Below are calculated values of the elastic constant C33 and bulk modulus for 11 crystals of space group R-3m. The method throughout was rigid-ion Morse, run in LAMMPS 22 Jul 2025.

```
crystal,C33 (GPa),bulk modulus (GPa)
Zr4TiO10,407.7,285
Mg3ZnSi2O8,337.5,186
Mg3Zn2O5,326.5,177
Mg5Zn2O7,321.2,174
Mg3ZnO4,319.6,173
Mg3ZnGe2O8,316.7,173
CaZn3O4,310.0,163
MgCoO2,304.7,164
Mg3ZnSn2O8,276.2,151
LiAlO2,273.9,187
TiSiO4,198.9,107
```

By and large, the elastic constant C33 rises with the bulk modulus. Crystals whose bulk modulus is higher tend to have an elastic constant C33 that is higher. It does not hold for LiAlO2 against Mg3ZnO4: bulk modulus 187 GPa against 173 GPa, but elastic constant C33 273.9 GPa against 319.6 GPa, so the elastic constant C33 of LiAlO2 is lower.

Mg3ZnSi2O8 186 GPa, Mg3ZnGe2O8 173 GPa, Mg3ZnSn2O8 151 GPa: here one element moves down its group whilst the others stay fixed, and each step brings a fall in bulk modulus. Of the crystals listed, Zr4TiO10 has the highest bulk modulus, at 285 GPa, whilst TiSiO4 has the lowest, at 107 GPa.